This page collects calculated values of density of states near the Fermi level and work function for 12 films with (111) faces. All calculations were carried out in SIESTA 5.4.2 with PBE. All calculations start from structures relaxed with PBEsol.

| crystal | crystal structure | film | DOS within 0.2 eV of the Fermi level (states/eV per atom) | work function (eV) |
|---|---|---|---|---|
| HfAl3(111) | Cu3Au type | 21.1 Å | 0.4 | 4.16 |
| InAg3(111) | Cu3Au type | 7.2 Å | 0.4 | 4.33 |
| NiCu3(111) | Cu3Au type | 8.2 Å | 0.5 | 4.86 |
| W(111) | bcc | 5.5 Å | 0.8 | 3.76 |
| AlPt3(111) | Cu3Au type | 6.7 Å | 0.9 | 5.12 |
| ScIr3(111) | Cu3Au type | 6.7 Å | 1.0 | 4.28 |
| NiMo3(111) | Cu3Au type | 4.4 Å | 1.1 | 4.15 |
| Fe(111) | bcc | 5.6 Å | 1.2 | 3.63 |
| Ni3Cu(111) | Cu3Au type | 4.0 Å | 1.4 | 4.96 |
| Sc9InCd2(111) | – | 8 Å, Cd at the surface | 1.7 | 3.14 |
| Pd2Pt(111) | – | 13 Å, Pt at the surface | 2.2 | 5.80 |
| Pd(111) | fcc | 13.4 Å | 2.2 | 5.19 |

The work functions range from 3.14 eV for Sc9InCd2(111) to 5.80 eV for Pd2Pt(111). In this set of crystals, the work function shows no clear dependence on the density of states near the Fermi level.